# Results for crystals of space group R32: mean nearest-neighbour distance and degree of spin polarisation near the Fermi level

With GPAW 26.7.0, the mean nearest-neighbour distance and degree of spin polarisation near the Fermi level were computed at the PBEsol level for 7 crystals of space group R32, which are collected in the following table. The mean atomic mass listed in the table follows from the formula of each crystal rather than from the computed results.

```
crystal    mean nearest-neighbour distance (Å)  mean atomic mass (u)  degree of spin polarisation (%)
YTiAl2O6                                1.9252                 28.67                           100.00
LaFe2BiO6                               2.0370                 55.56                            65.18
VFeO3                                   1.9507                 30.96                             2.19
Cr3Mo3Pb2                               2.5569                107.28                            22.93
Fe2Pt                                   2.6230                102.26                            54.16
VRuO3                                   1.9640                 40.00                            63.16
SrHfFe2O6                               1.9908                 47.38                            75.83
```

The mean atomic mass and the mean nearest-neighbour distance largely increase together: the larger the mean nearest-neighbour distance, the higher the mean atomic mass in most cases. Against this tendency, the mean atomic mass of Fe2Pt (102.26 u) is lower than that of Cr3Mo3Pb2 (107.28 u), even though the mean nearest-neighbour distance of Fe2Pt (2.6230 Å) is larger than that of Cr3Mo3Pb2 (2.5569 Å). The largest mean nearest-neighbour distance in the table is found for Fe2Pt (2.6230 Å), the smallest for YTiAl2O6 (1.9252 Å).